Computed distance to the site's neighbours, change in volume per atom and maximum gap near the Fermi level of indium-doped crystals

For 10 indium-doped crystals we compute the distance to the site's neighbours, change in volume per atom and maximum gap near the Fermi level with PBEsol in the unnamed code. The table gives the values.

```
crystal,crystal structure,defect,mean distance to neighbours (Å),change in volume (%),max. gap near the Fermi level (eV)
Si3GeO8,P2/m,"In-doped, cell of 48 atoms",2.0527,3.76,3.5
AlGa3O6,R3,"In-doped, cell of 40 atoms",2.1247,2.91,2.9
Sc2Ge2O7,C2/m,"In-doped, cell of 33 atoms",2.0214,2.56,3.8
Zn4SeS3,P-43m,"In-doped, cell of 32 atoms",2.6158,2.49,1.3
TiSnPb2O6,P4mm,"In-doped, cell of 40 atoms",2.1705,2.26,2.2
Zn3CdSe2S2,Cm,"In-doped, +2.4% biaxial strain in the (11-20) plane, cell of 32 atoms",2.6513,1.48,0.9
La2Ti2O7,Cmc2_1,"In-doped, cell of 44 atoms",2.1086,1.32,2.5
Zn2AlCuTe4,I-42m,"In-doped, cell of 40 atoms",2.7862,0.99,1.0
CaHgSO,P6_3mc,"In-doped, +1.6% biaxial strain in the (0001) plane, cell of 32 atoms",2.2153,0.14,0.3
BeAg2SnS4,I-4,"In-doped, cell of 32 atoms",2.4604,-0.14,0.9
```

Sorting by change in volume per atom, we find that the maximum gap near the Fermi level mostly rises along with it. A case that does not fit is the comparison of In-doped Zn4SeS3 (change in volume per atom 2.49 %, maximum gap near the Fermi level 1.3 eV) with In-doped La2Ti2O7 (change in volume per atom 1.32 %, maximum gap near the Fermi level 2.5 eV), where the larger change in volume per atom is accompanied by a smaller maximum gap near the Fermi level. In-doped Si3GeO8 has the largest change in volume per atom in the table (3.76 %), and In-doped BeAg2SnS4 has the smallest change in volume per atom (-0.14 %). The 4 crystals that contain sulfur have a mean change in volume per atom of 0.99 %, and the others have one of 2.30 %.